Calculated values of maximum gap near the Fermi level and maximum atomic spin moment across nitrogen-doped crystals

Each row of the table corresponds to one of 9 nitrogen-doped crystals and gives its maximum gap near the Fermi level and maximum atomic spin moment. The values were calculated with PBEsol using VASP.

```
crystal    crystal structure                                                               defect  max. gap near the Fermi level (eV)  max. spin moment of an atom (μB)
ZrSO                   P2_13                                            N-doped, cell of 24 atoms                               1.777                              0.43
SiGeO4                  P2_1                                            N-doped, cell of 24 atoms                               2.625                              0.56
SiO2                  P3_221                                            N-doped, cell of 27 atoms                               4.088                              0.54
MgS                   P6_3mc                                            N-doped, cell of 48 atoms                               2.928                              0.38
ThHfSi2O8              I-4m2                                            N-doped, cell of 36 atoms                               3.510                              0.46
Si3GeO8                  P-4                                            N-doped, cell of 24 atoms                               3.269                              0.54
MgTiO3                     –                                     N-doped, sheet, cell of 30 atoms                               2.133                              0.50
MgZnO2                  R-3m  N-doped, +2.4% biaxial strain in the (0001) plane, cell of 28 atoms                               1.747                              0.37
ZnO                 wurtzite                                            N-doped, cell of 36 atoms                               0.539                              0.23
```

A larger maximum atomic spin moment mostly goes together with a larger maximum gap near the Fermi level in this set, with some exceptions. An example that runs the other way is N-doped SiGeO4, whose maximum atomic spin moment of 0.56 μB is larger than the 0.46 μB of N-doped ThHfSi2O8, while its maximum gap near the Fermi level, 2.625 eV, is smaller than the 3.510 eV found for N-doped ThHfSi2O8. In addition, the data set shows N-doped MgTiO3 with a larger maximum atomic spin moment than N-doped MgS (0.50 μB and 0.38 μB, respectively), and N-doped MgTiO3 still ends up with a smaller maximum gap near the Fermi level, 2.133 eV as opposed to 2.928 eV. Averaged over the 4 crystals that contain silicon, the maximum gap near the Fermi level is 3.373 eV. For the remaining crystals the mean is 1.825 eV. Among the crystals listed, the largest maximum gap near the Fermi level belongs to N-doped SiO2 (4.088 eV) and the smallest maximum gap near the Fermi level to N-doped ZnO (0.539 eV).